### Maximum shift of a host atom and gap between filled and empty levels of point defects in crystals that contain oxygen

Listed below are 19 point defects in crystals that contain oxygen. Their maximum shift of a host atom and gap between filled and empty levels were calculated in Quantum ESPRESSO with PBEsol.

```
crystal,crystal structure,defect,max. shift of a host atom (Å),gap between filled and empty levels (eV)
ZnAl2O4,spinel,"Al-on-Zn antisite, cell of 28 atoms",0.125,0.000
MnCO3,R-3c,"C vacancy, cell of 39 atoms",0.474,0.000
KCuO,I4/mmm,"Cu interstitial, cell of 37 atoms",0.062,0.350
TiGeO4,F-43m,"Ti vacancy, cell of 23 atoms",0.096,0.000
Zr3HfO8,P-4m2,"Hf vacancy, cell of 47 atoms",0.191,0.160
AlGaO3,Cm,"O vacancy (next to 1 Al and 3 Ga), cell of 29 atoms",0.386,2.756
Au2O3,Fdd2,"O vacancy (2-fold site), cell of 29 atoms",0.208,0.674
LaAlO3,Imma,"La vacancy, cell of 39 atoms",0.336,0.000
NbBO4,I4_1/amd,"O interstitial, cell of 37 atoms",0.843,2.617
SrSiO3,cubic perovskite,"O vacancy, cell of 39 atoms",0.030,1.312
Ba2CuBrO2,R-3m,"O vacancy, cell of 23 atoms",0.176,1.137
PbGeO3,cubic perovskite,"Pb-on-Ge antisite, cell of 40 atoms",0.275,0.256
Na3SbO3,I-43m,"Na vacancy, cell of 27 atoms",0.276,0.044
HfTiSi2O8,I-4m2,"Si vacancy (site 1 of 2), cell of 35 atoms",0.603,0.062
Au2O,Pn-3m,"Au interstitial, cell of 25 atoms",1.528,0.000
GaInCu2O4,P-3m1,"Cu interstitial, cell of 33 atoms",0.355,0.000
Ta2O5,C2/c,"O interstitial, cell of 29 atoms",0.720,2.870
MgZnO2,P-4m2,"Zn vacancy, cell of 31 atoms",0.243,0.000
MgCrO4,Cmcm,"O interstitial, cell of 37 atoms",0.360,1.861
```

Maximum shift of a host atom is largest for the Au interstitial in Au2O (1.528 Å) and smallest for the O vacancy in SrSiO3 (0.030 Å). Between maximum shift of a host atom and gap between filled and empty levels there is no clear trend in these data.